Covered here: 8 point defects in crystals that contain niobium, each with its change in volume per atom and distance to the site's neighbours as calculated by MACE-MPA-0 in MACE 0.3.16.

```
crystal	crystal structure	defect	change in volume (%)	mean distance to neighbours (Å)
Nb	bcc	12.5% V	-3.124	2.842
NbN	NiAs type	5.56% Ti	-0.756	2.191
TaNb3C3	R3m	W-doped, cell of 28 atoms	-0.669	2.120
NbGe2	P6_222	11.1% Ta	-0.083	2.798
Nb2AlC	P6_3/mmc	Zn-doped, cell of 32 atoms	0.101	3.012
YNbO4	C2/c	6.25% N	0.769	1.924
Nb3Ge	Pm-3n	Zr-doped, cell of 32 atoms	0.950	3.034
Hf3TaNb2N6	P3m1	16.7% S	7.312	2.629
```

Values of distance to the site's neighbours range from 1.924 Å for YNbO4 with 6.25% N up to 3.034 Å for Zr-doped Nb3Ge. Sorted by change in volume per atom, the crystals fall in no recognizable order of distance to the site's neighbours.